**Crystals of the Cu3Au type, with Fermi velocities**

Given below are Fermi velocities of 16 crystals of the Cu3Au type, as calculated with r2SCAN using GPAW 26.7.0. Relaxation of the structures was done earlier, with PBE, a different method. No calculation was needed for the mean atomic mass, which follows directly from the formula.

| crystal | mean Fermi velocity (×10⁵ m/s) | mean atomic mass (u) |
|---|---|---|
| Al3Ag | 13.7 | 47.20 |
| Al3Cu | 13.3 | 36.12 |
| Ag3Sn | 11.9 | 110.58 |
| Mg3Sn | 9.8 | 47.91 |
| YTl3 | 6.8 | 175.51 |
| HfRh3 | 4.6 | 121.81 |
| ZnPt3 | 4.0 | 162.66 |
| VAg3 | 3.8 | 93.64 |
| Zr3Al | 3.3 | 75.16 |
| La3Ga | 3.2 | 121.61 |
| Pt3Sn | 3.1 | 175.99 |
| Pt3Pb | 3.0 | 198.11 |
| MgZr3 | 2.1 | 74.49 |
| NbAg3 | 1.8 | 104.13 |
| Ni3Si | 1.7 | 51.04 |
| Ni3Ge | 1.7 | 62.18 |

The mean atomic mass and the Fermi velocity appear unrelated here.